## Calculated lattice thermal conductivity at 300 K, minimum optical phonon frequency and mean nearest-neighbour distance for crystals that contain sulfur

For 11 crystals that contain sulfur, the table gives the lattice thermal conductivity at 300 K, minimum optical phonon frequency and mean nearest-neighbour distance as calculated with r2SCAN. The calculations were run in the unnamed plane-wave code.

| crystal | structure | lattice thermal conductivity at 300 K (W/(m K)) | min. optical phonon at Γ (cm⁻¹) | mean nearest-neighbour distance (Å) |
|---|---|---|---|---|
| Zn3Be2SeS4 | I-4m2 | 22.68 | 73.97 | 2.25 |
| Cu2GeS3 | Imm2 | 6.52 | 68.53 | 2.25 |
| Zn6SeS5 | P3m1 | 18.56 | 39.57 | 2.34 |
| AgGaS2 | I-42d | 1.30 | 34.44 | 2.35 |
| CdZnS2 | Pmn2_1 | 9.55 | 45.13 | 2.38 |
| Mg3Zn3Se2S4 | P3m1 | 11.71 | 34.73 | 2.40 |
| Zn5Se4S | R3m | 14.35 | 39.21 | 2.41 |
| Zn3Cd3Se2S4 | P3m1 | 7.74 | 27.33 | 2.43 |
| Zn2Cd2TeS3 | P3m1 | 3.32 | 28.31 | 2.46 |
| ZnCd3S4 | P3m1 | 8.20 | 34.61 | 2.46 |
| Zn6Te3Se2S | P3m1 | 7.44 | 28.68 | 2.48 |

- Crystals with a larger mean nearest-neighbour distance mostly have a lower minimum optical phonon frequency.
- Compare Zn5Se4S and AgGaS2: the mean nearest-neighbour distance is larger for Zn5Se4S (2.41 Å, against 2.35 Å), but the minimum optical phonon frequency is higher (39.21 cm⁻¹, against 34.44 cm⁻¹).
- A further case is Zn6Te3Se2S compared with Zn3Cd3Se2S4. Their mean nearest-neighbour distance values are 2.48 Å and 2.43 Å, so the larger mean nearest-neighbour distance belongs to Zn6Te3Se2S, while their minimum optical phonon frequency values are 28.68 cm⁻¹ and 27.33 cm⁻¹, which means the minimum optical phonon frequency of Zn6Te3Se2S is higher.